**Crystals of space group P4/nmm: volume per atom and density**

Below you'll find the volume per atom and density of 17 crystals of space group P4/nmm. Everything was calculated in the unnamed code at the PBE level. Just to be clear, the mean atomic mass comes from the formula, not from the calculations.

```
crystal	mean atomic mass (u)	volume per atom (Å³)	density (g/cm³)
CaTl2	149.6	31.04	8.00
Ta2C	124.6	13.53	15.30
SnTe	123.2	33.96	6.02
In6As	109.1	27.98	6.48
Sn3Se2	102.8	28.54	5.98
HfGeF	90.0	17.97	8.32
BiOF	81.3	15.02	8.99
LaN	76.5	18.67	6.80
Sr3RuO	76.0	25.51	4.95
BeTe	68.3	28.41	3.99
ZnMoP	64.1	14.38	7.40
Ni2F	45.5	11.80	6.40
NaYC	41.3	21.56	3.18
RuH2Cl	34.6	18.01	3.19
Ca2Al3O3	26.1	15.01	2.89
Mg4FeO3	25.1	11.61	3.60
KNaHCl	24.6	24.53	1.67
```

In most cases, a crystal with a higher mean atomic mass also has a higher density. One exception is Sn3Se2 against ZnMoP: Sn3Se2 has the higher mean atomic mass (102.8 u versus 64.1 u), but its density is lower, 5.98 g/cm³ versus 7.40 g/cm³. Why is Sn3Se2 less dense than ZnMoP when its atoms are heavier? Each atom in Sn3Se2 occupies 28.54 Å³, compared with 14.38 Å³ in ZnMoP, and that extra room outweighs the extra mass. SnTe and BiOF don't follow it either: SnTe has the higher mean atomic mass, 123.2 u to 81.3 u for BiOF, but a density of 6.02 g/cm³, which is lower than the 8.99 g/cm³ of BiOF. So SnTe has the heavier atoms and still the lower density. The reason is space: its atoms take up 33.96 Å³ each, against 15.02 Å³ for BiOF.